### Crystals of three elements compared by minimum direct gap, mean nearest-neighbour distance and formation energy

Here we look at 8 crystals of three elements. For each one, the minimum direct gap, mean nearest-neighbour distance and formation energy were computed with PBE, using CP2K, and the results are collected in the table.

| crystal | structure | minimum direct gap (eV) | mean nearest-neighbour distance (Å) | formation energy (eV/atom) |
|---|---|---|---|---|
| ScNbO4 | I-4m2 | 2.2 | 2.009 | -3.034 |
| LuNiSb | half-Heusler | 1.1 | 2.726 | -0.841 |
| YAl3O6 | R3 | 4.9 | 1.920 | -3.067 |
| Hf3GeO8 | Cmmm | 2.3 | 2.002 | -3.024 |
| BaCa2As2 | Cmc2_1 | 1.0 | 3.035 | -1.132 |
| HfSiO4 | I4_1md | 3.3 | 1.819 | -2.925 |
| LuScO3 | R3m | 3.4 | 2.098 | -3.493 |
| Mg5ZnSe6 | Cmmm | 0.7 | 2.731 | -1.077 |

Sort the rows by minimum direct gap and the mean nearest-neighbour distance mostly drops as you go, so a larger minimum direct gap usually means a smaller mean nearest-neighbour distance. Not every pair follows this rule. LuScO3 has a larger minimum direct gap than Hf3GeO8 (3.4 eV against 2.3 eV), yet its mean nearest-neighbour distance is larger: 2.098 Å against 2.002 Å. The largest mean nearest-neighbour distance belongs to BaCa2As2 (3.035 Å), the smallest to HfSiO4 (1.819 Å).